## Films that contain sulfur: surface energy and ionisation energy

For 12 films that contain sulfur I ran PBEsol calculations in VASP to get the surface energy and ionisation energy. The values are in the table.

| crystal | crystal structure | film | surface energy (J/m²) | ionisation energy (eV) |
|---|---|---|---|---|
| NaCrS2(11-20) | R-3m | 7.1 Å | 0.88 | 4.0 |
| Pb5SeS4(11-20) | R-3m | 8.4 Å | 0.36 | 4.6 |
| Ta2S5(010) | Pmmn | 7.3 Å | 0.61 | 5.4 |
| CdS(11-20) | wurtzite | 12.4 Å | 0.39 | 6.1 |
| Mg5SeS4(11-20) | R3m | 6.0 Å | 0.62 | 6.0 |
| NaBiS2(11-20) | R-3m | 12.0 Å | 0.50 | 4.8 |
| RbLiS(100) | P4/nmm | 6.5 Å | 0.43 | 4.0 |
| Cd3Se2S(10-10) | P-3m1 | 3.4 Å | 0.40 | 4.7 |
| PbS2(100) | I4/mcm | 9.1 Å | 0.42 | 4.5 |
| CdHgSeS(11-20) | R3m | 4.2 Å | 0.23 | 5.6 |
| GaCuSeS(010) | Cc | 7.7 Å | 0.46 | 5.3 |
| Hg2TeS(11-20) | R3m | 8.8 Å | 0.12 | 5.2 |

I checked whether the surface energy tracks the ionisation energy, and in this set it does not in any clear way.